### Outward shift of the neighbours and maximum shift of a host atom of hafnium vacancies

The outward shift of the neighbours and maximum shift of a host atom in this table came from SevenNet-0+D3(BJ) calculations run in SevenNet 0.13.0, one for each of the 11 hafnium vacancies.

| crystal | crystal structure | defect | mean outward shift of neighbours (Å) | max. shift of a host atom (Å) |
|---|---|---|---|---|
| Zr2HfSe6 | P-3m1 | Hf vacancy, cell of 35 atoms | -0.11 | 0.12 |
| Hf2PtS6 | P-3m1 | Hf vacancy, cell of 35 atoms | -0.06 | 0.20 |
| Hf2BrN2Cl | R3m | Hf vacancy (site 2 of 2), cell of 23 atoms | 0.18 | 0.23 |
| ZrHf3O8 | P-42m | Hf vacancy (site 2 of 2), cell of 23 atoms | 0.36 | 0.37 |
| ZrHfO4 | P-4m2 | Hf vacancy, cell of 23 atoms | 0.37 | 0.38 |
| BaSrHf2O6 | Cmmm | Hf vacancy, cell of 29 atoms | 0.07 | 0.41 |
| HfO2 | P2_1/c | Hf vacancy, cell of 23 atoms | 0.18 | 0.56 |
| HfS2 | CdI2 type | Hf vacancy, +1.5% biaxial strain in the (0001) plane, cell of 26 atoms | -0.04 | 0.79 |
| HfTiO4 | Cm | Hf vacancy (site 2 of 2), cell of 35 atoms | 0.11 | 0.80 |
| BaHf2PbO6 | Pmm2 | Hf vacancy, cell of 29 atoms | 0.13 | 1.00 |
| Hf2TeSe3 | P2_1/m | Hf vacancy (next to 6 Se), cell of 23 atoms | -0.24 | 1.52 |

The Hf vacancy in ZrHfO4 stood out with the largest outward shift of the neighbours of the set, 0.37 Å, and the Hf vacancy in Hf2TeSe3 with the smallest outward shift of the neighbours, -0.24 Å. Between outward shift of the neighbours and maximum shift of a host atom we found no clear relation in this table. Averaged over the 6 crystals that contain oxygen, the outward shift of the neighbours came to 0.20 Å, and over the rest to -0.05 Å.